# Crystals of space group Pmma that contain germanium: formation energy, lattice parameter b and volume per atom

Here are the formation energy, lattice parameter b and volume per atom of 6 crystals of space group Pmma that contain germanium, as obtained from PBEsol calculations with CP2K.

```
crystal,formation energy (eV/atom),b (Å),volume per atom (Å³)
SrCaGe2O6,-2.23,3.8195,11.136
Ti2SiGe,-0.43,3.5088,17.142
PdGe,-0.14,3.4836,17.754
SiGeO4,-2.04,5.4635,19.243
SiGe,0.03,3.9629,21.902
GeSn,0.07,4.4089,30.176
```

There is a tendency for the volume per atom to be larger where the formation energy is higher. Ti2SiGe and SiGeO4 go against this: the formation energy of Ti2SiGe is higher (-0.43 eV/atom against -2.04 eV/atom), yet its volume per atom is smaller (17.142 Å³ against 19.243 Å³).